Films with (110) faces: ionisation energy, minimum direct gap, electron affinity and surface energy

All values in the following table come from PBEsol calculations in Quantum ESPRESSO and give the ionisation energy, minimum direct gap, electron affinity and surface energy of 13 films with (110) faces.

```
crystal,crystal structure,film,ionisation energy (eV),minimum direct gap (eV),electron affinity (eV),surface energy (J/m²)
Cs2SiF6(110),Fm-3m,6.3 Å,7.888,6.525,1.367,0.2
Mg2As2O7(110),C2/m,10.2 Å,7.655,3.412,4.282,0.5
ZnS(110),zinc blende,17.1 Å,6.030,2.260,3.769,0.5
InAgS2(110),I-42d,8.2 Å,5.840,1.211,4.629,0.4
BP(110),zinc blende,6.4 Å,5.764,1.462,5.229,2.2
Cs2Ga2Br3Cl3(110),Fmm2,11.3 Å,5.525,0.973,4.681,0.2
CuBS2(110),I-42d,7.0 Å,5.393,1.474,3.979,0.4
MgSiN2(110),I-42d,14.7 Å,5.367,2.942,2.603,2.2
HfSiO4(110),F-43m,5.8 Å,5.338,0.955,4.384,1.5
BPC2(110),P222_1,11.4 Å,5.058,0.398,4.690,2.1
Mg4ZnO5(110),I4/m,9.4 Å,4.814,2.800,2.378,1.7
Sc2GaInN4(110),P4/mmm,4.5 Å,4.043,0.381,3.794,1.0
Sc4AlN5(110),I4/mmm,8.8 Å,3.607,0.336,3.271,1.2
```

On the whole, the minimum direct gap follows the ionisation energy: where the ionisation energy is higher, the minimum direct gap tends to be larger too. One exception to this is Cs2Ga2Br3Cl3(110), which has a higher ionisation energy than Mg4ZnO5(110) (5.525 eV against 4.814 eV), yet its minimum direct gap of 0.973 eV is smaller than the 2.800 eV of Mg4ZnO5(110). Looking at the ionisation energy, the values span from 3.607 eV for Sc4AlN5(110) to 7.888 eV for Cs2SiF6(110). If we separate out the 3 crystals that contain nitrogen, their mean ionisation energy is 4.339 eV, against 5.931 eV for the remainder of the table.